# Maximum atomic spin moment and gap between filled and empty levels for a set of selenium-doped crystals

Below are 10 selenium-doped crystals with their maximum atomic spin moment and gap between filled and empty levels. The values come from calculations with HSE06, run in VASP. The structures come from an earlier relaxation with PBEsol.

\begin{tabular}{lrrrr}
\hline
crystal & crystal structure & defect & max. spin moment of an atom (μB) & gap between filled and empty levels (eV) \\
\hline
Cs2ReCl6 & Fm-3m & Se-doped, cell of 36 atoms & 2.6 & 1.07 \\
CaF2 & fluorite & Se-doped, cell of 24 atoms & 0.5 & 1.15 \\
GaN & wurtzite & Se-doped, cell of 36 atoms & 0.3 & 1.36 \\
NaSrAs & P-62m & Se-doped, cell of 27 atoms & 0.0 & 0.00 \\
NaAgBr2 & R-3m & Se-doped, cell of 28 atoms & 0.3 & 0.69 \\
CsBr & CsCl type & Se-doped, cell of 32 atoms & 0.5 & 1.55 \\
K4ZnP2 & R-3m & Se-doped, cell of 28 atoms & 0.0 & 0.00 \\
MnS & R-3m & Se-doped, cell of 28 atoms & 4.4 & 2.56 \\
LiCl & Immm & Se-doped, +1.5\% biaxial strain in the (110) plane, cell of 54 atoms & 0.5 & 1.54 \\
CsCl & rock salt & Se-doped, cell of 32 atoms & 0.5 & 1.53 \\
\hline
\end{tabular}

Crystals with a larger maximum atomic spin moment mostly have a larger gap between filled and empty levels. The tendency does not hold for Se-doped Cs2ReCl6 and Se-doped CsBr. The maximum atomic spin moment of Se-doped Cs2ReCl6 is larger (2.6 μB, against 0.5 μB for Se-doped CsBr). Its gap between filled and empty levels is smaller (1.07 eV, against 1.55 eV).